All of the numbers in the following table come from calculations with PET-MAD-S 1.6, run in UPET. They give the minimum optical phonon frequency and transverse speed of sound of 17 crystals that contain mercury.

```
crystal                min. optical phonon at Γ (cm⁻¹)  transverse speed of sound (km/s)
ZnCu2Hg (Pmmm)                                      83                              1.61
Cd2HgF6 (Immm)                                      81                              2.04
Be5HgTe6 (Cm)                                       46                              2.34
HgSnPN (P3m1)                                       45                              1.89
HgPdP4 (Pc)                                         44                              2.08
MgHgTeSe (R3m)                                      38                              1.59
TiCu2HgTe4 (I-42m)                                  36                              1.41
HgSiSbAs (I2_12_12_1)                               27                              2.05
HgCdTe2 (P3m1)                                      26                              1.44
MgZn3HgTe5 (R3m)                                    22                              1.82
Hg3Te2Se (Imm2)                                     20                              1.23
Ag2HgSnTe2S2 (Fmm2)                                 20                              1.42
MgZn2Hg3S6 (P3m1)                                   19                              1.83
Hg4SeS3 (P3m1)                                      19                              1.31
ZnHg4Se5 (R3m)                                      18                              1.43
Hg4Te2SeS (Cm)                                      14                              1.26
Hg4TeSe3 (Cm)                                       11                              1.14
```

The transverse speed of sound and the minimum optical phonon frequency generally go up together here: where the transverse speed of sound is higher, the minimum optical phonon frequency is usually higher too. Not every pair follows the trend, however. MgZn2Hg3S6 has a higher transverse speed of sound than TiCu2HgTe4, with 1.83 km/s compared with 1.41 km/s, but its minimum optical phonon frequency of 19 cm⁻¹ is lower than the 36 cm⁻¹ of TiCu2HgTe4. Of all the crystals listed, Be5HgTe6 has the highest transverse speed of sound (2.34 km/s) and Hg4TeSe3 the lowest (1.14 km/s). Two crystals can be alike in one property and quite different in another. ZnCu2Hg and MgHgTeSe have nearly the same transverse speed of sound, 1.61 km/s and 1.59 km/s, but their minimum optical phonon frequency differs clearly, at 83 cm⁻¹ and 38 cm⁻¹. If we separate the crystals that contain selenium from the others, we find a mean transverse speed of sound of 1.33 km/s for these 6 and 1.81 km/s for the remaining ones.